### A table of crystals of space group R-3m and their effective hole mass and band gap

This table collects 17 crystals of space group R-3m together with their effective hole mass and band gap. The values come from calculations with mBJ, run in VASP. Before these calculations, the crystal structures had been relaxed with a different method, PBEsol. You do not need a calculation for the mean atomic mass: it comes straight from the formula.

```
crystal     hole mass (mₑ)  mean atomic mass (u)  band gap (eV)
MgCN2                1.315                    16          4.992
NaCoO2               4.029                    28          3.982
ZnNi3O4              1.047                    38          3.712
ZnSiN2               0.738                    30          3.664
Mg2ZnCdO4            1.587                    36          3.424
Mg6ZnS7              1.020                    31          3.213
ScInN2               0.485                    47          2.802
ScGaN2               0.786                    36          2.449
RbInSe2              0.700                    90          2.393
Sc2AlInN4            0.753                    36          2.340
Mg8TeSe4S3           0.463                    46          2.284
Ca2PI                0.921                    60          2.233
HfGe5N8              0.584                    47          2.110
ScAlN2               0.557                    25          1.766
MgGeO2               0.666                    32          1.644
Mg8Te3Se4S           0.400                    58          1.417
Mg2TeSe              0.381                    64          1.235
```

There is a tendency here: a larger effective hole mass usually goes along with a larger band gap. The trend is not followed by Ca2PI and ScInN2. The effective hole mass of Ca2PI is larger (0.921 mₑ, against 0.485 mₑ for ScInN2), while the band gap of Ca2PI, at 2.233 eV, is smaller than the 2.802 eV of ScInN2. Here is one more case that breaks the pattern. The effective hole mass is larger for MgGeO2 (0.666 mₑ) than for Mg8TeSe4S3 (0.463 mₑ), yet the band gap of MgGeO2, 1.644 eV, is smaller than the 2.284 eV found for Mg8TeSe4S3. On average, the effective hole mass is 1.832 mₑ for the 4 crystals that contain oxygen and 0.700 mₑ for the remaining ones.